**Table of minimum direct gaps for crystals that contain zirconium**

This table contains minimum direct gaps of 9 crystals that contain zirconium, computed at the PW91 level with SIESTA 5.4.2. All structures had previously been relaxed using r2SCAN. No calculation is involved in the mean atomic mass, which is fixed by the formula.

| crystal | structure | minimum direct gap (eV) | mean atomic mass (u) |
|---|---|---|---|
| ZrTi3O8 | Cmmm | 1.29 | 30.2 |
| ZrSiC2 | P3m1 | 0.80 | 35.8 |
| Zr7P4O8 | P-1 | 0.82 | 46.9 |
| Zr3HfO8 | Pmmm | 3.34 | 48.3 |
| SrCaZrHfO6 | F-43m | 3.44 | 49.3 |
| Ba3ZrTi2O9 | Pmm2 | 2.55 | 49.5 |
| ZrHfO4 | Cmmm | 3.51 | 55.6 |
| ZrHf3O8 | Cmmm | 3.44 | 62.9 |
| Ba3ZrHf2O9 | P4/mmm | 3.48 | 66.9 |

At the top of the range in minimum direct gap stands ZrHfO4 with 3.51 eV. At the bottom stands ZrSiC2 with 0.80 eV. Crystals with a higher mean atomic mass mostly have a larger minimum direct gap as well. One exception is given by ZrSiC2 and ZrTi3O8, with values of mean atomic mass of 35.8 u and 30.2 u and values of minimum direct gap of 0.80 eV and 1.29 eV. Here the crystal with the higher mean atomic mass, ZrSiC2, has the smaller minimum direct gap.